**Point defects in crystals that contain palladium: outward shift of the neighbours and defect formation energy**

Given: the outward shift of the neighbours and defect formation energy of 17 point defects in crystals that contain palladium, as calculated with PBEsol in Quantum ESPRESSO.

```
crystal     crystal structure                                                                        defect  mean outward shift of neighbours (Å)  defect formation energy (eV)
LiGaPd2               Heusler                                                  Ga vacancy, cell of 31 atoms                                 −0.03                         2.431
PdPtGe                  P-62m                   Pt-on-Ge antisite (next to 3 Pd and 6 Pt), cell of 27 atoms                                  0.09                         3.277
Li2CdPd               Heusler                                           Pd-on-Cd antisite, cell of 32 atoms                                 −0.12                        −0.128
Pd2Si                  I4/mmm  Si-on-Pd antisite, +1.5% biaxial strain in the (001) plane, cell of 24 atoms                                  0.00                         0.823
Zr2NiPdSn2                R3m                            Pd-on-Zr antisite (10-fold site), cell of 24 atoms                                 −0.03                         3.292
CoNi3Pd4                 R-3m                                           Pd-on-Co antisite, cell of 32 atoms                                  0.05                        −0.323
PdPt                     R-3m                                           Pd-on-Pt antisite, cell of 32 atoms                                  0.00                         0.009
ScPdSb                   Imm2        Pd vacancy, +0.75% biaxial strain in the (110) plane, cell of 23 atoms                                 −0.08                         1.892
Pd                   P6_3/mmc                                    Pd vacancy (site 1 of 2), cell of 35 atoms                                 −0.04                         1.430
Au3Pd                  I4/mmm                                    Au vacancy (site 1 of 2), cell of 31 atoms                                 −0.04                         1.158
TlPd5As                P4/mmm                                                  Tl vacancy, cell of 27 atoms                                 −0.05                         2.704
FePd3              Cu3Au type                                           Fe-on-Pd antisite, cell of 32 atoms                                 −0.03                         0.078
AlPd                CsCl type                                                  Pd vacancy, cell of 31 atoms                                 −0.07                         0.061
TiPdGe                  P-62m                          Ge vacancy (next to 6 Pd and 3 Ti), cell of 26 atoms                                 −0.18                         1.552
Zr4Pd2O                 Fd-3m                                                   O vacancy, cell of 27 atoms                                  0.04                         6.131
TiPd3              Cu3Au type                                                  Pd vacancy, cell of 31 atoms                                 −0.05                         1.511
Mg2Pd3O8               P6_3mc                                    Mg vacancy (6-fold site), cell of 25 atoms                                  0.06                         7.500
```

The outward shift of the neighbours ranges from −0.18 Å for the Ge vacancy in TiPdGe to 0.09 Å for the Pt-on-Ge antisite in PdPtGe. Across this table, outward shift of the neighbours and defect formation energy vary without a clear connection. Neutral defects only, with energies for exchange of atoms with the pure elements.